The table lists density of states near the Fermi level and volume per atom for 6 crystals of space group P3m1. I calculated all values with SCAN in VASP.

| crystal | DOS within 0.2 eV of the Fermi level (states/eV per atom) | volume per atom (Å³) |
|---|---|---|
| Co2AgRh | 0.68 | 13.1 |
| Cu3AgPt2 | 0.33 | 13.5 |
| ZrWC | 0.35 | 14.3 |
| ZrWSi | 0.49 | 17.9 |
| ZrWGe | 0.49 | 18.4 |
| NiAuSnSb | 0.39 | 19.4 |

Sorting by volume per atom gives no clear order in the density of states near the Fermi level.